### Calculated mean nearest-neighbour distance and band gap of crystals that contain chlorine

Using SIESTA with PBEsol, we computed mean nearest-neighbour distance and band gap for 9 crystals that contain chlorine. The values follow.

```
crystal,mean nearest-neighbour distance (Å),band gap (eV)
YH2Cl (P6/mmm),2.29,0.00
LiCl (wurtzite),2.38,5.76
SnClF (P6_3/mmc),2.45,2.15
K2CuSbCl6 (Fm-3m),2.71,0.66
Li2ICl (P4/mmm),2.77,4.59
Al2SbCl (R-3m),2.84,0.00
Cs2NaBiCl6 (Fm-3m),2.93,3.61
BaSrAsCl (P4/mmm),3.16,0.00
CsCl (rock salt),3.40,5.05
```

Sorting by the mean nearest-neighbour distance gives no clear trend in the band gap.